Energy above the bulk and mean nearest-neighbour distance for sheets that contain platinum

Calculated values of energy above the bulk and mean nearest-neighbour distance are reported here for 7 sheets that contain platinum. They were obtained with SevenNet 0.13.0 at the SevenNet-0+D3(BJ) level.

| crystal | form | energy above the bulk (J/m²) | mean nearest-neighbour distance (Å) |
|---|---|---|---|
| PtSnSe2S2 | single layer | 0.430 | 2.48 |
| Zr2PtSnS8 | single layer | 0.453 | 2.48 |
| Pt2Sn3S10 | single layer | 0.379 | 2.47 |
| PtSn2S6 | single layer | 0.386 | 2.46 |
| PtSnS4 | 2 layers | 0.472 | 2.43 |
| PtS2 | 2 layers | 0.629 | 2.39 |
| PtO2 | 4 layers | 0.476 | 2.05 |

The energy above the bulk and the mean nearest-neighbour distance are inversely correlated in this set: a higher energy above the bulk is mostly accompanied by a smaller mean nearest-neighbour distance. Zr2PtSnS8 and PtSn2S6 depart from this trend: Zr2PtSnS8 has the higher energy above the bulk (0.453 J/m² against 0.386 J/m²), yet its mean nearest-neighbour distance is larger (2.48 Å against 2.46 Å).